Calculated values for crystals with the zinc-blende structure: Poisson's ratio, estimated Vickers hardness and volume per atom

The table that follows gives calculated values of Poisson's ratio, estimated Vickers hardness and volume per atom for 8 crystals with the zinc-blende structure. All calculations were run in tblite with GFN1-xTB.

```
crystal	Poisson's ratio	estimated Vickers hardness (GPa)	volume per atom (Å³)
AlP	0.27	5.7	21.5
BP	0.18	20.4	12.0
AlAs	0.32	4.2	21.7
BAs	0.18	19.5	13.1
BN	0.15	54.3	5.9
InP	0.33	3.9	26.7
SiGe	0.28	5.9	23.1
GeC	0.22	16.4	12.4
```

Of the crystals listed, InP has the largest volume per atom, at 26.7 Å³, and BN the smallest, at 5.9 Å³. Crystals with a higher Poisson's ratio tend to have a larger volume per atom as well.

Counter to this trend, the Poisson's ratio of AlAs (0.32) is higher than that of SiGe (0.28), and yet the volume per atom of AlAs (21.7 Å³) is smaller than that of SiGe (23.1 Å³). Splitting the table, one finds a mean volume per atom of 10.3 Å³ among the 3 crystals that contain boron and of 21.1 Å³ among the others. In the series BN 5.9 Å³, BP 12.0 Å³, BAs 13.1 Å³, one element is replaced at each step by the next member down its group, and the volume per atom rises each time.